Listed below are the band gap, electron affinity and ionisation energy of 6 films with (11-20) faces. All values were obtained from r2SCAN calculations in GPAW. The structures used in these calculations had previously been relaxed with PBEsol.

| crystal | crystal structure | film | band gap (eV) | electron affinity (eV) | ionisation energy (eV) |
|---|---|---|---|---|---|
| In2SbP(11-20) | R3m | 8.8 Å | 1.2 | 3.824 | 5.065 |
| SiGe2Sn(11-20) | R3m | 4.1 Å, H-capped | 2.2 | 2.943 | 5.120 |
| Ga2InAs2P(11-20) | P3m1 | 8.1 Å | 1.4 | 3.923 | 5.332 |
| In3As2P(11-20) | P3m1 | 4.2 Å | 1.9 | 3.520 | 5.392 |
| CdHgTeSe(11-20) | P3m1 | 4.5 Å | 2.1 | 3.599 | 5.699 |
| Al2GaAsP2(11-20) | P3m1 | 7.8 Å | 1.5 | 4.234 | 5.764 |

A larger band gap is mostly accompanied by a smaller electron affinity in this table. Al2GaAsP2(11-20) and In2SbP(11-20) do not follow this trend. Al2GaAsP2(11-20) has the larger band gap (1.5 eV against 1.2 eV), but its electron affinity is larger (4.234 eV against 3.824 eV). The band gap ranges from 1.2 eV for In2SbP(11-20) to 2.2 eV for SiGe2Sn(11-20).